## Calculated maximum atomic spin moment, Young's modulus and longitudinal speed of sound of crystals of space group I4/mmm

For 10 crystals of space group I4/mmm we compute the maximum atomic spin moment, Young's modulus and longitudinal speed of sound with PBE, using the unnamed plane-wave code, and collect the results in the table below.

| crystal | max. spin moment of an atom (μB) | Young's modulus (GPa) | longitudinal speed of sound (km/s) |
|---|---|---|---|
| Rb2NiO2 | 1.18 | 29.97 | 3.278 |
| Na2Li4MnCl8 | 4.37 | 31.92 | 4.304 |
| K2NiO2 | 1.19 | 37.22 | 4.165 |
| BaMnBiSb | 3.83 | 57.43 | 3.130 |
| BaMnBiAs | 3.68 | 65.95 | 3.347 |
| BaMnBiP | 3.46 | 69.47 | 3.536 |
| Ba3V2O7 | 0.74 | 152.13 | 5.561 |
| Co2Au | 1.77 | 157.38 | 4.344 |
| Fe4Co3Ni | 2.79 | 175.25 | 5.777 |
| MnSi2 | 1.02 | 306.30 | 8.254 |

The longitudinal speed of sound and the Young's modulus largely move together: where the longitudinal speed of sound is higher, the Young's modulus is usually higher too. Na2Li4MnCl8 and BaMnBiAs depart from the trend. With a longitudinal speed of sound of 4.304 km/s, Na2Li4MnCl8 exceeds BaMnBiAs (3.347 km/s), yet the Young's modulus of Na2Li4MnCl8, 31.92 GPa, is lower than that of BaMnBiAs, 65.95 GPa. The series BaMnBiP 69.47 GPa, BaMnBiAs 65.95 GPa, BaMnBiSb 57.43 GPa changes only one element, moving down its group, and the Young's modulus drops at each step.